Calculations were carried out with the unnamed plane-wave code at the PBEsol level for 13 crystals of space group I4/mmm. The minimum optical phonon frequency and density of states at the Fermi level obtained are listed below.

```
crystal	min. optical phonon at Γ (cm⁻¹)	DOS at the Fermi level (states/eV per atom)
MoPb2	98.50	0.64
BaFe2As2	98.14	0.61
MoC2	131.80	0.54
Al3In	126.06	0.45
Al3Sn	102.51	0.41
Al3Cu	117.92	0.35
BaRu2As2	81.39	0.33
Co2NiSi6	154.09	0.23
MoSn2	151.52	0.17
ZnPb2H6	-102.22	0.15
ZnSn2H6	-265.44	0.12
MoSi2	277.89	0.08
BaZn2As2	67.53	0.05
```

The extremes of the density of states at the Fermi level are given by MoPb2 with 0.64 states/eV per atom at the upper end and by BaZn2As2 with 0.05 states/eV per atom at the lower end. Within this table, the minimum optical phonon frequency shows no recognisable trend with the density of states at the Fermi level. The mean density of states at the Fermi level is 0.11 states/eV per atom for the 3 crystals that contain zinc and 0.38 states/eV per atom for those that do not. For the tabulated phonon frequencies, a negative sign marks an imaginary value. A structure that shows one or more such values is not stable in its present form.